We calculate the band gaps of 8 crystals that contain selenium with PBE in Elk 10.4.9 and collect the values in the table below. Before these calculations, PBEsol relaxes the crystal structures. The formula alone fixes the mean atomic mass, so it is not a calculated result.

<table>
<tr><th>crystal</th><th>band gap (eV)</th><th>mean atomic mass (u)</th></tr>
<tr><td>Na2Li2SeS (R3m)</td><td>2.725</td><td>28.48</td></tr>
<tr><td>Na2Li2TeSe (R3m)</td><td>2.179</td><td>44.41</td></tr>
<tr><td>ZnSe (NiAs type)</td><td>0.000</td><td>72.18</td></tr>
<tr><td>ZnCdSeS (P3m1)</td><td>0.690</td><td>72.21</td></tr>
<tr><td>ZrSe2 (P4_2/nmc)</td><td>0.437</td><td>83.06</td></tr>
<tr><td>GeSnSe2 (R-3m)</td><td>0.000</td><td>87.32</td></tr>
<tr><td>SnSe (rock salt)</td><td>0.000</td><td>98.84</td></tr>
<tr><td>Pb2SeS (Pmmn)</td><td>0.270</td><td>131.36</td></tr>
</table>

In most pairs of crystals, the one with the higher mean atomic mass has the smaller band gap. Compare ZrSe2 with ZnSe: ZrSe2 has the higher mean atomic mass (83.06 u versus 72.18 u) but the larger band gap (0.437 eV versus 0.000 eV).

The calculations do not establish that all of these crystals can be made. Some of them are purely theoretical.